### Fermi velocity and mean nearest-neighbour distance for a set of crystals that contain bismuth

The table below lists the Fermi velocity and mean nearest-neighbour distance of 16 crystals that contain bismuth, calculated with PBE in GPAW 26.7.0. Mean atomic mass in the table comes from the chemical formula, not from the calculations.

```
crystal    structure  mean Fermi velocity (×10⁵ m/s)  mean nearest-neighbour distance (Å)  mean atomic mass (u)
VMnBi2         P-3m1                           2.717                                 2.85                 131.0
Hg2BiCl          R3m                           3.362                                 2.89                 161.4
HgGeBiSb         R3m                           4.314                                 2.80                 151.0
RhBi       NiAs type                           6.018                                 2.81                 155.9
Hg2BiBr         P3m1                           6.108                                 2.92                 172.5
NiAuBi2        P-3m1                           6.156                                 2.77                 168.4
SnPbBiAs         R3m                           6.945                                 2.87                 152.5
PdPtBiSb        P3m1                           7.028                                 2.79                 158.1
AuHg2Bi        F-43m                           7.691                                 3.18                 201.8
InCuSnBi        P3m1                           8.301                                 2.82                 126.5
Mg2Bi          P-6m2                           8.543                                 3.13                  85.9
GaBi       NiAs type                           9.327                                 3.01                 139.4
Mg2Bi         I4/mmm                           9.721                                 3.25                  85.9
Mg3Bi     Cu3Au type                          10.171                                 3.26                  70.5
GaBi            R-3m                          11.042                                 3.27                 139.4
InBi       CsCl type                          11.048                                 3.37                 161.9
```

Crystals with a larger mean nearest-neighbour distance mostly have a higher Fermi velocity as well, though not in every case. Compare Hg2BiCl with PdPtBiSb. The mean nearest-neighbour distance of Hg2BiCl is larger (2.89 Å against 2.79 Å), yet its Fermi velocity (3.362 ×10⁵ m/s) is lower than that of PdPtBiSb (7.028 ×10⁵ m/s).